Estimated Vickers hardness, formation energy, Debye temperature and mean nearest-neighbour distance computed for crystals that contain silicon

Calculations with r2SCAN in GPAW give the estimated Vickers hardness, formation energy, Debye temperature and mean nearest-neighbour distance of the 13 crystals that contain silicon shown in the table.

```json
[
  {"crystal": "Si11Ge (Pmm2)", "estimated Vickers hardness (GPa)": 10.2, "formation energy (eV/atom)": 0.007, "elastic Debye temperature (K)": 615, "mean nearest-neighbour distance (Å)": 2.3614},
  {"crystal": "Si5Ge (P3m1)", "estimated Vickers hardness (GPa)": 10.0, "formation energy (eV/atom)": 0.009, "elastic Debye temperature (K)": 579, "mean nearest-neighbour distance (Å)": 2.3643},
  {"crystal": "Si7Ge (P-43m)", "estimated Vickers hardness (GPa)": 10.1, "formation energy (eV/atom)": 0.007, "elastic Debye temperature (K)": 595, "mean nearest-neighbour distance (Å)": 2.3669},
  {"crystal": "SiGe (Pmm2)", "estimated Vickers hardness (GPa)": 9.4, "formation energy (eV/atom)": 0.014, "elastic Debye temperature (K)": 473, "mean nearest-neighbour distance (Å)": 2.3892},
  {"crystal": "SiGe (Pmma)", "estimated Vickers hardness (GPa)": 9.4, "formation energy (eV/atom)": 0.015, "elastic Debye temperature (K)": 473, "mean nearest-neighbour distance (Å)": 2.3901},
  {"crystal": "SiGe (P3m1)", "estimated Vickers hardness (GPa)": 9.4, "formation energy (eV/atom)": 0.034, "elastic Debye temperature (K)": 473, "mean nearest-neighbour distance (Å)": 2.3913},
  {"crystal": "SiGe (P-3m1)", "estimated Vickers hardness (GPa)": 9.4, "formation energy (eV/atom)": 0.025, "elastic Debye temperature (K)": 474, "mean nearest-neighbour distance (Å)": 2.4009},
  {"crystal": "Si3Ge5 (P-43m)", "estimated Vickers hardness (GPa)": 9.2, "formation energy (eV/atom)": 0.018, "elastic Debye temperature (K)": 444, "mean nearest-neighbour distance (Å)": 2.4145},
  {"crystal": "SiGe3 (P-4m2)", "estimated Vickers hardness (GPa)": 8.9, "formation energy (eV/atom)": 0.013, "elastic Debye temperature (K)": 418, "mean nearest-neighbour distance (Å)": 2.4234},
  {"crystal": "Si3Sn (P3m1)", "estimated Vickers hardness (GPa)": 7.9, "formation energy (eV/atom)": 0.151, "elastic Debye temperature (K)": 439, "mean nearest-neighbour distance (Å)": 2.4241},
  {"crystal": "Si2GeSn (P-4m2)", "estimated Vickers hardness (GPa)": 7.6, "formation energy (eV/atom)": 0.120, "elastic Debye temperature (K)": 393, "mean nearest-neighbour distance (Å)": 2.4769},
  {"crystal": "SiSn (wurtzite)", "estimated Vickers hardness (GPa)": 6.4, "formation energy (eV/atom)": 0.154, "elastic Debye temperature (K)": 337, "mean nearest-neighbour distance (Å)": 2.5999},
  {"crystal": "SiSn (zinc blende)", "estimated Vickers hardness (GPa)": 6.4, "formation energy (eV/atom)": 0.141, "elastic Debye temperature (K)": 337, "mean nearest-neighbour distance (Å)": 2.6045}
]
```

In general, the higher the Debye temperature, the higher the estimated Vickers hardness, although the trend is not strict. The trend does not hold for every pair. Si3Sn has the higher Debye temperature (439 K against 418 K), yet its estimated Vickers hardness is lower than that of SiGe3 (7.9 GPa against 8.9 GPa).